# Exercise on crystals that contain sulfur: band gaps

Using VASP at the HSEsol level, we computed the band gaps of 12 crystals that contain sulfur. The table collects these results. The structures used here were not relaxed with the same method: they had been relaxed with HSE06 beforehand. The column with the mean atomic mass comes straight from the formula, not from the calculations.

```
crystal       structure  mean atomic mass (u)  band gap (eV)
Mg6SeS5           P-62m                  32.1          4.142
Mg6Se5S            C2/m                  47.7          2.719
MgS            wurtzite                  28.2          4.381
Ba2SO              Pnnm                  80.7          3.014
AgHgSCl            Pmma                  94.0          2.482
ZnCdCu4Sn2S8         C2                  57.9          1.282
BaS           NiAs type                  84.7          2.729
CuCSN               R3m                  30.4          3.418
InAgSeS             R3m                  83.4          0.515
AgHgSI             Pmma                 116.9          2.160
Ba8S7O            P-3m1                  83.7          2.634
AgSbSeS             R3m                  85.2          0.442
```

In most cases, the crystal with the larger band gap has the lower mean atomic mass. A counterexample is found in BaS and ZnCdCu4Sn2S8: 2.729 eV against 1.282 eV in band gap, so BaS has the larger band gap, but 84.7 u against 57.9 u in mean atomic mass, so its mean atomic mass is higher. The band gap is largest for MgS, at 4.381 eV, and smallest for AgSbSeS, at 0.442 eV.